### Films that contain antimony: band gap, surface energy and mean nearest-neighbour distance

Each of the 9 films that contain antimony in this table has its band gap, surface energy and mean nearest-neighbour distance given, calculated with PBEsol in VASP.

```
crystal           crystal structure    film  band gap (eV)  surface energy (J/m²)  mean nearest-neighbour distance (Å)
RuSbS(001)                   P2_1/c   5.7 Å            0.0                    1.1                                2.377
LaInRh2Sb(100)                 I4mm   4.4 Å            0.0                    1.0                                2.581
NbCo2SbS2(100)               Pmn2_1   3.6 Å            0.2                    0.9                                2.230
Al6SbAs5(10-10)                P31m   6.1 Å            0.7                    0.7                                2.450
AlGa2SbP2(11-20)               P3m1   8.0 Å            0.8                    0.6                                2.388
AlIn2SbAs2(010)                Imm2   6.5 Å            0.0                    0.6                                2.610
Ga3Sb2P(11-20)                 P3m1   8.3 Å            0.7                    0.5                                2.489
In6Sb2AsP3(010)                  Cm  13.0 Å            0.6                    0.5                                2.590
BiSbTe4(010)                   C2/m   4.6 Å            0.4                    0.3                                2.811
```

Crystals with a higher surface energy mostly have a smaller mean nearest-neighbour distance. Compare LaInRh2Sb(100) and AlGa2SbP2(11-20). The surface energy of LaInRh2Sb(100) is higher, 1.0 J/m² against 0.6 J/m², but its mean nearest-neighbour distance is larger: 2.581 Å against 2.388 Å. AlIn2SbAs2(010) and Ga3Sb2P(11-20) also break the tendency. AlIn2SbAs2(010) has the higher surface energy of the two, 0.6 J/m² against 0.5 J/m², while its mean nearest-neighbour distance of 2.610 Å is larger than the 2.489 Å of Ga3Sb2P(11-20).